# Crystals of space group P-6m2: calculated formation energy and density

We consider 10 crystals of space group P-6m2. Their formation energy and density were calculated at the PBE level with Quantum ESPRESSO 7.5 and are listed in the table. The mean atomic mass needs no calculation, since it follows from the chemical formula alone.

| crystal | mean atomic mass (u) | formation energy (eV/atom) | density (g/cm³) |
|---|---|---|---|
| GaBC | 30.8 | 0.2424 | 4.7 |
| Cd2Ni6HgPb3 | 116.6 | 0.0477 | 10.6 |
| FeNi2Pt | 92.1 | -0.0196 | 12.1 |
| AlCo3 | 50.9 | -0.0780 | 7.3 |
| CdAu2Pt2Ge | 161.5 | -0.0987 | 15.4 |
| LaNiAg | 101.8 | -0.2123 | 7.5 |
| TaW2N3 | 98.4 | -0.4169 | 15.5 |
| TaNb4P5 | 70.7 | -1.0151 | 7.3 |
| Zr3WN4 | 64.2 | -1.2360 | 9.2 |
| AlGaAg2O4 | 47.1 | -1.5684 | 6.5 |

Crystals with a higher mean atomic mass tend to have a higher density as well, although the trend is not strict. An example that departs from the trend is Cd2Ni6HgPb3. Its mean atomic mass of 116.6 u lies above the 98.4 u of TaW2N3, yet its density is lower: 10.6 g/cm³ against 15.5 g/cm³. Although the atoms of Cd2Ni6HgPb3 are heavier, it is the less dense of the two because they take up more room, with a volume per atom of 18.3 Å³ against 10.5 Å³ for TaW2N3. Density is the mean atomic mass divided by the volume per atom, so the larger volume accounts for the result. One more departure from the trend concerns LaNiAg and FeNi2Pt, where the crystal with the higher mean atomic mass, LaNiAg at 101.8 u against 92.1 u, does not have the expected density: its value of 7.5 g/cm³ is lower than the 12.1 g/cm³ found for FeNi2Pt. The lower density of LaNiAg compared with FeNi2Pt, despite its heavier atoms, follows from the volume per atom. Each atom in LaNiAg occupies 22.6 Å³, while in FeNi2Pt it occupies only 12.6 Å³, and since density is mean atomic mass over volume per atom, this outweighs the difference in mass. The density ranges from 4.7 g/cm³ for GaBC to 15.5 g/cm³ for TaW2N3.